### Calculated maximum zone-centre phonon frequency without LO shift, refractive index and effective electron mass: crystals that contain aluminium

The table below lists the maximum zone-centre phonon frequency without LO shift, refractive index and effective electron mass of 14 crystals that contain aluminium, calculated with PBEsol in VASP.

```
crystal       structure  max. phonon at Γ, no LO shift (cm⁻¹)  long-wavelength refractive index  electron mass (mₑ)
KAlF4              Cmmm                                   746                              1.38               0.573
AlPO4            P3_221                                  1199                              1.55               0.511
Al3InO6            C2/m                                   853                              1.86               0.341
Al2GaInO6            Cm                                   766                              1.93               0.280
LaAlO3           P2_1/m                                   720                              1.93               0.550
Sc2AlGaO6         P-6m2                                   742                              2.07               0.542
AlN         zinc blende                                   652                              2.15               0.367
Al2CdS4             I-4                                   446                              2.30               0.265
Al2Ga3InN6         P31m                                   732                              2.38               0.203
InAlN2            I-42d                                   696                              2.49               0.174
GaAlN2             C2/m                                   687                              2.53               0.318
Al2CdTe4          P-42m                                   345                              2.91               0.245
Al4As3P           I-42m                                   403                              3.04               0.301
AlGa2InP4          Amm2                                   413                              3.19               0.244
```

- The refractive index ranges from 1.38 for KAlF4 to 3.19 for AlGa2InP4.
- In most cases, the crystals whose maximum zone-centre phonon frequency without LO shift is higher are those whose refractive index is lower.
- Al3InO6 and KAlF4 go against this tendency. The maximum zone-centre phonon frequency without LO shift is 853 cm⁻¹ for Al3InO6 and 746 cm⁻¹ for KAlF4, so it is higher for Al3InO6, but the refractive index of Al3InO6 is higher: 1.86 compared with 1.38.
- If you split the table into the 5 crystals that contain oxygen and the rest, the mean refractive index is 1.87 for the first group and 2.49 for the second.
- The maximum zone-centre phonon frequency without LO shift is practically the same for KAlF4 (746 cm⁻¹) and for Al2Ga3InN6 (732 cm⁻¹). Even so, the refractive index of KAlF4 is 1.38 and that of Al2Ga3InN6 is 2.38.